All values of change in volume per atom and density of states near the Fermi level in this table come from r2SCAN calculations performed with the unnamed code on 11 oxygen-doped crystals.

| crystal | crystal structure | defect | change in volume (%) | DOS within 0.4 eV of the Fermi level (states/eV per atom) |
|---|---|---|---|---|
| ZrB2 | P6/mmm | O-doped, cell of 24 atoms | 1.879 | 0.16 |
| Ta4N5 | I4/m | O-doped, cell of 36 atoms | 0.221 | 0.19 |
| Hf3InN4 | Pm-3m | O-doped, cell of 32 atoms | 0.477 | 0.24 |
| Ti2CN | Pmmn | O-doped, cell of 32 atoms | 0.227 | 0.29 |
| HfTa3C4 | Pm-3m | O-doped, cell of 32 atoms | 0.182 | 0.29 |
| ZrHfN2 | Pm | O-doped, cell of 24 atoms | 0.138 | 0.31 |
| Zr5HfN6 | P2/m | O-doped, cell of 24 atoms | 0.099 | 0.32 |
| Sc3InN | Pm-3m | O-doped, cell of 40 atoms | −0.153 | 0.49 |
| Zr6CN3 | R3 | O-doped, cell of 40 atoms | −0.046 | 0.49 |
| Hf3ZnN | Cmcm | O-doped, cell of 30 atoms | −0.137 | 0.54 |
| Sc2C | CdI2 type | O-doped, cell of 27 atoms | −2.018 | 0.78 |

At the upper end of the range of change in volume per atom lies O-doped ZrB2 with 1.879 %, and at the lower end O-doped Sc2C with −2.018 %. In most cases, a larger change in volume per atom goes together with a lower density of states near the Fermi level. Compared with O-doped Ta4N5, O-doped Hf3InN4 has a larger change in volume per atom (0.477 % vs. 0.221 %) and still a higher density of states near the Fermi level (0.24 states/eV per atom vs. 0.19 states/eV per atom), contrary to the trend.